## Densities of states near the Fermi level of crystals that contain silicon: calculated values

For 8 crystals that contain silicon I computed the densities of states near the Fermi level with PBEsol in CP2K. The table gives the results. The crystal structures had been relaxed with r2SCAN before these calculations. I list the mean atomic mass for reference. It comes from the formula, not from the calculations.

```
crystal            DOS within 0.2 eV of the Fermi level (states/eV per atom)  mean atomic mass (u)
PdPtSi2 (Pmn2_1)                                                        0.25                  89.4
Ba3Al2Si2 (Immm)                                                        0.54                  74.6
TiTaSi2Ge2 (F222)                                                       0.29                  71.7
HfTi2TaSi4 (Pmm2)                                                       0.55                  70.9
Ti3IrSi4 (Pm)                                                           0.55                  56.0
NiPdSi2 (Pmm2)                                                          0.29                  55.3
TaSi3C4 (Cm)                                                            0.29                  39.2
NbSi3C4 (R3m)                                                           0.39                  28.2
```

For Ti3IrSi4 the mean atomic mass is 56.0 u and the density of states near the Fermi level 0.55 states/eV per atom. For NiPdSi2 the mean atomic mass is similar at 55.3 u, but the density of states near the Fermi level is clearly different at 0.29 states/eV per atom. I find no clear link between the mean atomic mass and the density of states near the Fermi level in this set.